## Point defects in crystals that contain phosphorus: change in volume per atom, substitution energy and distance to the site's neighbours

What this table holds is the change in volume per atom, substitution energy and distance to the site's neighbours of 11 point defects in crystals that contain phosphorus. None of it is measured: every value comes from MACE-MPA-0 calculations run in MACE.

| crystal | crystal structure | defect | change in volume (%) | substitution energy (eV) | mean distance to neighbours (Å) |
|---|---|---|---|---|---|
| GaP | wurtzite | C-doped, cell of 36 atoms | -2.3 | 2.28 | 2.051 |
| BP | I-4m2 | Ge-doped, +1.5% biaxial strain in the (001) plane, cell of 32 atoms | 2.4 | 2.01 | 2.237 |
| AlB2AsP2 | Imm2 | Si-doped, cell of 30 atoms | -0.8 | 0.51 | 2.334 |
| AlP | wurtzite | Ga-doped, cell of 36 atoms | 0.1 | 0.43 | 2.383 |
| Al4SbAsP2 | R3m | Si-doped, cell of 32 atoms | -1.4 | 0.60 | 2.426 |
| CeOs4P12 | Im-3 | Ge-doped, cell of 34 atoms | 1.0 | 1.07 | 2.445 |
| In2AsP | R3m | Ga-doped, cell of 28 atoms | -1.5 | -0.26 | 2.487 |
| InPd5P | P4/mmm | As-doped, cell of 28 atoms | 1.1 | 0.55 | 2.505 |
| Al2InP3 | Cm | Hf-doped, cell of 36 atoms | -0.5 | -0.32 | 2.507 |
| CaZn2P2 | P-3m1 | Se-doped, cell of 30 atoms | 1.0 | -0.47 | 2.681 |
| CdGeP2 | I-42d | Br-doped, cell of 32 atoms | 2.6 | 0.04 | 2.854 |

Of all the crystals here, the distance to the site's neighbours is largest for Br-doped CdGeP2 (2.854 Å) and smallest for C-doped GaP (2.051 Å). If you sort by substitution energy, the distances to the site's neighbours tend to drop as you go, so a higher substitution energy mostly goes with a smaller distance to the site's neighbours. Compare Ge-doped CeOs4P12 with Si-doped AlB2AsP2. The substitution energy is higher for Ge-doped CeOs4P12 (1.07 eV against 0.51 eV), but the distance to the site's neighbours of Ge-doped CeOs4P12 is larger (2.445 Å against 2.334 Å). Here the defects carry no charge, and their energies assume atoms are exchanged with the pure elements.